## Calculated density and volume per atom of elemental crystals

Calculations with r2SCAN in the unnamed plane-wave code give the density and volume per atom listed below for 13 elemental crystals.

| crystal | density (g/cm³) | volume per atom (Å³) |
|---|---|---|
| Be (P4_2/mnm) | 1.87 | 8.0 |
| Co (P3_121) | 8.97 | 10.9 |
| Co (Fd-3m) | 8.66 | 11.3 |
| Ru (fcc) | 12.39 | 13.6 |
| V (I4_1/amd) | 6.17 | 13.7 |
| Ir (hcp) | 22.37 | 14.3 |
| P (Pm-3n) | 3.53 | 14.6 |
| Ge (I4_1/amd) | 6.46 | 18.7 |
| Mg (fcc) | 1.78 | 22.7 |
| Ta (P6_322) | 13.13 | 22.9 |
| Hg (fcc) | 12.27 | 27.1 |
| Tl (I4_1/amd) | 10.75 | 31.6 |
| La (hcp) | 6.06 | 38.1 |

Among these crystals, the density of Ir is the highest, at 22.37 g/cm³. That of Mg is the lowest, at 1.78 g/cm³. No clear connection between the volume per atom and the density can be seen among these crystals. For any crystal, the density follows from the mean atomic mass and the volume per atom: the former divided by the latter, in u per Å³, and multiplied by 1.6605 to obtain g/cm³. Although the volume per atom of Mg (22.7 Å³) is close to that of Ta (22.9 Å³), their density differs clearly: 1.78 g/cm³ against 13.13 g/cm³.